The table lists the Young's modulus and minimum direct gap of 13 crystals that contain silicon. All values were calculated with r2SCAN in VASP.

```
crystal           structure  Young's modulus (GPa)  minimum direct gap (eV)
SiSn                   R-3m                   72.4                     0.71
SiGe7                  Amm2                  103.5                     0.47
Si3Sn                  C2/m                  131.7                     0.75
SiGe3                 P-4m2                  140.8                     0.89
SiGe2                  C2/m                  144.8                     1.32
Si3Ge5                P-43m                  150.2                     0.73
SiGe                  I-4m2                  151.5                     0.76
Si3Ge                  Cmcm                  160.1                     0.77
Y2Si2O7                C2/m                  164.7                     5.44
Hf2SiSnO8              Pmmm                  283.7                     2.65
BaSiO3     cubic perovskite                  337.4                     2.27
Si2GeSnO8              Immm                  387.8                     3.34
SiC3                  P-4m2                  631.9                     2.16
```

The Young's modulus and the minimum direct gap tend to rise together. A higher Young's modulus mostly goes with a larger minimum direct gap. Compare SiC3 and Y2Si2O7. SiC3 has a higher Young's modulus, 631.9 GPa against 164.7 GPa. Yet its minimum direct gap is smaller, 2.16 eV against 5.44 eV. The Young's modulus is highest for SiC3 (631.9 GPa) and lowest for SiSn (72.4 GPa).